This table gives the formation energy, minimum direct gap and volume per atom of 9 crystals that contain selenium. The values are results of calculations with revPBE+D3(BJ) in GPAW. The column for mean atomic mass is taken from the formula alone, not from the calculations.

| crystal | structure | formation energy (eV/atom) | minimum direct gap (eV) | mean atomic mass (u) | volume per atom (Å³) |
|---|---|---|---|---|---|
| Ga2TeSe | R3m | −0.40 | 0.337 | 87 | 26.40 |
| Al2SeS | P-6m2 | −0.75 | 2.338 | 41 | 22.23 |
| Ga4SeS3 | P3m1 | −0.70 | 1.388 | 57 | 21.91 |
| In4SeS3 | P3m1 | −0.59 | 0.752 | 79 | 26.39 |
| Al4SeS3 | P3m1 | −0.84 | 2.350 | 35 | 21.54 |
| MgCdSe2 | I-42d | −0.85 | 1.814 | 74 | 26.63 |
| In2SeS | P-6m2 | −0.55 | 0.524 | 85 | 26.95 |
| GaInSe2 | R3m | −0.49 | 0.422 | 86 | 26.01 |
| Ga2SeS | P-6m2 | −0.65 | 1.032 | 63 | 22.48 |

At the top of the range lies Ga2TeSe, with a formation energy of −0.40 eV/atom. At the bottom lies MgCdSe2, with −0.85 eV/atom. An inverse trend is visible. Crystals with a larger minimum direct gap mostly show a lower formation energy. Al2SeS is an exception. Its minimum direct gap is larger than that of MgCdSe2 (2.338 eV against 1.814 eV). Yet its formation energy, −0.75 eV/atom, is higher than that of MgCdSe2, −0.85 eV/atom.